Calculated net spin moment per atom and density of states near the Fermi level for crystals that contain aluminium

For 8 crystals that contain aluminium, the net spin moment per atom and density of states near the Fermi level were obtained from PBE calculations carried out in Quantum ESPRESSO, and the results are compiled below. The crystal structures were not relaxed in these calculations but taken from a prior relaxation with PBEsol.

```
crystal            net moment per atom (μB)  DOS within 0.2 eV of the Fermi level (states/eV per atom)
Mn4AlPd2Bi (Cm)                       1.726                                                       0.86
AlFe3Ge (Pm-3m)                       1.172                                                       1.09
Al2Co2Cu (I4/mmm)                     0.493                                                       0.70
Al3CoPt4 (P3m1)                       0.158                                                       0.62
Al2CoAg (P4/mmm)                      0.123                                                       0.34
ScTiAl2O6 (P-3m1)                     0.100                                                       0.19
La2AlRuO6 (I4/m)                      0.099                                                       0.43
Al3CoNiRh (P3m1)                      0.087                                                       0.64
```

- The upper end of the net spin moment per atom range is occupied by Mn4AlPd2Bi (1.726 μB) and the lower end by Al3CoNiRh (0.087 μB).
- A larger net spin moment per atom is generally accompanied by a higher density of states near the Fermi level, although the trend is not strict.
- An exception is provided by Al2CoAg and Al3CoNiRh: Al2CoAg has the larger net spin moment per atom (0.123 μB against 0.087 μB), yet its density of states near the Fermi level is lower (0.34 states/eV per atom against 0.64 states/eV per atom).
- Averaged over the 4 crystals that contain cobalt, the net spin moment per atom amounts to 0.215 μB. The average over the rest of the table is 0.774 μB.

Calculations of this kind do not indicate whether all of the listed crystals can be prepared, and some have been proposed only in theory.